## Minimum direct gaps of crystals of three elements

Below are 10 crystals of three elements. The columns give their minimum direct gaps. These values come from G0W0@PBE calculations in VASP. The crystal structures were relaxed beforehand with PBEsol. The mean atomic mass does not come from the calculations. The formula fixes it.

```
crystal  structure  minimum direct gap (eV)  mean atomic mass (u)
Tl3SbS3        R3m                     1.78                118.73
K2BaS2       P-3m1                     4.35                 55.93
HfSiO4       I-4m2                     6.20                 45.10
GeSnO4          C2                     4.54                 42.56
NaNbS3         R3c                     1.45                 42.42
SrTiN2      P4/nmm                     1.88                 40.88
Al2AsP        P3m1                     2.78                 39.96
Al4AsP3      P-43m                     1.92                 34.47
ZrTiO4        Pmma                     3.81                 33.85
Li4NCl        R-3m                     3.29                 12.87
```

In this table, the minimum direct gap and the mean atomic mass show no clear relation. The mean minimum direct gap is 4.85 eV for the 3 crystals that contain oxygen. It is 2.49 eV for the others.